## Minimum direct gaps for a set of crystals that contain magnesium

For 13 crystals that contain magnesium we tabulate the minimum direct gaps. These are computed results, obtained with PBE using FLEUR MaX-R8.1. The crystal structures had been relaxed beforehand with a different method, PBEsol. The column of mean atomic masses needs no calculation, since it comes straight from the formula.

| crystal | mean atomic mass (u) | minimum direct gap (eV) |
|---|---|---|
| Mg3HgF8 (C2/m) | 35.46 | 3.48 |
| Mg2GeO4 (spinel) | 26.46 | 3.34 |
| Mg2ZnSnO4 (I4mm) | 37.09 | 2.36 |
| Mg2TiSnO6 (P4/mmm) | 31.12 | 2.20 |
| MgZnIn4O8 (F-43m) | 48.35 | 1.67 |
| Mg2ScSe3F (P-6m2) | 49.93 | 1.54 |
| MgCdSe2 (P3m1) | 73.66 | 1.42 |
| Mg6SbPN2 (P4/mmm) | 32.66 | 1.28 |
| MgSiAs2 (I-42d) | 50.56 | 1.17 |
| MgSnN2 (I-42d) | 42.76 | 1.10 |
| Mg3As2 (P-3m1) | 44.55 | 0.97 |
| MgPb3S4 (R-3m) | 96.77 | 0.62 |
| MgCd2AsP (P3m1) | 71.00 | 0.25 |

For the minimum direct gap, the extremes are Mg3HgF8 (3.48 eV) and MgCd2AsP (0.25 eV), the former being the largest and the latter the smallest. As a general trend, a crystal with a larger minimum direct gap tends to have a lower mean atomic mass. Compare MgCdSe2 with Mg3As2. The minimum direct gap is 1.42 eV for MgCdSe2 and 0.97 eV for Mg3As2, so MgCdSe2 has the larger minimum direct gap, but its mean atomic mass is higher: 73.66 u against 44.55 u. Of the crystals in the table, 3 contain arsenic. Their minimum direct gap averages 0.80 eV, against 1.90 eV for the others.

Whether all of these crystals can be made is not something these calculations reveal, and some exist only on paper.